The table lists 12 crystals of three elements with their mean nearest-neighbour distance and density. All values were calculated with PET-MAD-S 1.6+D3(BJ) in UPET 0.3.1.

```
crystal    structure  mean nearest-neighbour distance (Å)  density (g/cm³)
CdZnS2         P-4m2                                2.385              4.6
MoTeS          P-3m1                                2.521              6.6
Hf3Si3N8          R3                                1.796              7.6
AgSbO3         Fd-3m                                2.089              6.8
Al2SbAs         P3m1                                2.513              4.0
WTeSe           P3m1                                2.615              9.4
YSc4N5        I4/mmm                                2.201              4.7
Zr3SiO8         P2/m                                1.954              5.2
TiSi3C4         P3m1                                1.898              3.4
Hf4TiSe10       C2/m                                2.625              7.0
GaInO3           R3c                                1.970              7.1
ZrHfO4         P-4m2                                2.063              8.3
```

The density ranges from 3.4 g/cm³ for TiSi3C4 to 9.4 g/cm³ for WTeSe. Do not look for a pattern between mean nearest-neighbour distance and density here. The table shows none.